## Values of volume per atom and elastic constant C12 across crystals of three elements

Calculations with PET-OMat-S in UPET give the volume per atom and elastic constant C12 of 9 crystals of three elements, collected in the table.

\begin{tabular}{lrrr}
\hline
crystal & structure & volume per atom (Å³) & C12 (GPa) \\
\hline
RuWN2 & P6\_3/mmc & 10.20 & 207.05 \\
Al3Co4Si & R3 & 11.75 & 112.66 \\
Ta2NbCo9 & P-3m1 & 12.04 & 139.33 \\
MnNi3Pt2 & P4/mmm & 12.93 & 116.77 \\
Mn2Ni3Pd3 & P4mm & 13.22 & 115.82 \\
ZrPd7As2 & I4/mmm & 16.91 & 112.40 \\
HfSiO4 & F-43m & 23.34 & 98.02 \\
K3Fe2Cl7 & I4/mmm & 26.02 & 12.17 \\
SrCdGe & P-6m2 & 28.35 & 29.57 \\
\hline
\end{tabular}

The elastic constant C12 spans from 12.17 GPa for K3Fe2Cl7 to 207.05 GPa for RuWN2. Crystals with a larger volume per atom tend to have a lower elastic constant C12. MnNi3Pt2 departs from this trend: its volume per atom of 12.93 Å³ exceeds the 11.75 Å³ of Al3Co4Si, yet its elastic constant C12 of 116.77 GPa is higher than the 112.66 GPa of Al3Co4Si.